# Comparing minimum direct gap and electron affinity among films that contain zinc

For 7 films that contain zinc, we collect here the minimum direct gap and electron affinity as calculated with PBE using VASP.

\begin{tabular}{lrrrr}
\hline
crystal & crystal structure & film & minimum direct gap (eV) & electron affinity (eV) \\
\hline
Zn2CdO3(100) & Cmc2\_1 & 15.4 Å & 0.7 & 5.55 \\
ZnO(110) & zinc blende & 9.8 Å & 1.2 & 4.81 \\
ZnCdHg2S4(010) & Cm & 6.2 Å & 1.4 & 4.44 \\
ZnCd2SeS2(010) & Imm2 & 8.3 Å & 1.5 & 4.27 \\
ZnHg2Te2Se(100) & I-4m2 & 4.5 Å & 1.1 & 4.05 \\
ZnCl2(110) & I-42d & 8.3 Å & 3.7 & 3.99 \\
Zn2TeS(11-20) & R3m & 8.2 Å & 1.8 & 3.69 \\
\hline
\end{tabular}

The largest electron affinity in the table belongs to Zn2CdO3(100) (5.55 eV), and the smallest to Zn2TeS(11-20) (3.69 eV). Looking down the table, the crystals with a larger minimum direct gap mostly show a smaller electron affinity. ZnCdHg2S4(010) does not fit this tendency: its minimum direct gap is larger than that of ZnHg2Te2Se(100) (1.4 eV against 1.1 eV), yet its electron affinity is larger (4.44 eV against 4.05 eV). On average, the electron affinity comes to 4.75 eV for the 3 crystals that contain cadmium and to 4.13 eV for the others.